The work function and surface energy of 6 films with (0001) faces that contain indium were calculated with PBE, using VASP, and are collected in the table.

```
crystal       crystal structure    film  work function (eV)  surface energy (J/m²)
In3Ni2(0001)              P-3m1  16.1 Å               4.165                    1.0
LiIn2(0001)           CdI2 type  21.7 Å               4.146                    0.5
In3Pd2(0001)              P-3m1  16.9 Å               4.056                    0.8
Al3In(0001)            P6_3/mmc   5.1 Å               4.022                    0.4
In(0001)                   R-3m  14.2 Å               3.856                    0.3
In3Cd(0001)            P6_3/mmc  10.8 Å               3.803                    0.3
```

There is a general tendency for the surface energy to increase with the work function. The tendency does not hold for LiIn2(0001) and In3Pd2(0001). Although LiIn2(0001) has the larger work function of the two (4.146 eV, 4.056 eV), its surface energy of 0.5 J/m² is lower than the 0.8 J/m² of In3Pd2(0001).